We ran r2SCAN calculations in the unnamed plane-wave code for 11 films with (11-20) faces. The table shows the resulting work function and surface energy.

\begin{tabular}{lrrrr}
\hline
crystal & crystal structure & film & work function (eV) & surface energy (J/m²) \\
\hline
Ag(11-20) & P6\_3/mmc & 5.7 Å & 4.077 & 1.10 \\
GaInP2(11-20) & R-3m & 5.6 Å & 4.842 & 0.80 \\
NaCrSe2(11-20) & R-3m & 5.6 Å & 4.351 & 0.81 \\
ThAg2(11-20) & P6/mmm & 4.8 Å & 3.831 & 1.26 \\
AlCu(11-20) & R-3m & 4.1 Å & 4.625 & 1.43 \\
WN(11-20) & WC type & 8.6 Å & 4.515 & 1.81 \\
NbN(11-20) & NiAs type & 6.0 Å & 3.795 & 2.80 \\
TiSe(11-20) & NiAs type & 5.0 Å & 3.853 & 0.93 \\
BaSi2(11-20) & CdI2 type & 4.1 Å & 3.192 & 0.63 \\
TiAl4(11-20) & R-3m & 7.3 Å & 3.780 & 1.26 \\
TaNb2N3(11-20) & P-6m2 & 5.9 Å & 4.252 & 3.21 \\
\hline
\end{tabular}

Of all crystals in the table, GaInP2(11-20) has the largest work function (4.842 eV). BaSi2(11-20) has the smallest work function (3.192 eV). Knowing the work function of a crystal in this table does not help you guess its surface energy. For NbN(11-20) and TiSe(11-20), the work function is close: 3.795 eV versus 3.853 eV. The surface energy is not close: 2.80 J/m² versus 0.93 J/m².